In the table below are the effective electron masses of 9 crystals that contain tin. These values were not taken from elsewhere but calculated by us with PBE in GPAW. We took the crystal structures as relaxed earlier with PBEsol. Unlike the other columns, the mean atomic mass was not calculated but taken from the formula of each crystal. These results leave open whether every one of the crystals can be produced, since some of them exist only as calculated structures.

| crystal | mean atomic mass (u) | electron mass (mₑ) |
|---|---|---|
| TiSnPb2O6 (P4mm) | 67.7 | 0.80 |
| SnSiO4 (P321) | 35.1 | 0.57 |
| HfSi2SnO8 (I-4m2) | 40.1 | 0.43 |
| SrTi2SnO6 (Amm2) | 39.8 | 0.80 |
| Ge3SnO8 (Immm) | 38.7 | 0.21 |
| Na2MoSnO6 (R-3) | 35.7 | 0.86 |
| Hf3SnO8 (Immm) | 65.2 | 0.49 |
| ZnSnO3 (C2/m) | 46.4 | 0.17 |
| LiAlSn2O6 (R3) | 36.7 | 0.31 |

The effective electron mass ranges from 0.17 mₑ for ZnSnO3 up to 0.86 mₑ for Na2MoSnO6. No consistent trend links the mean atomic mass to the effective electron mass across these crystals.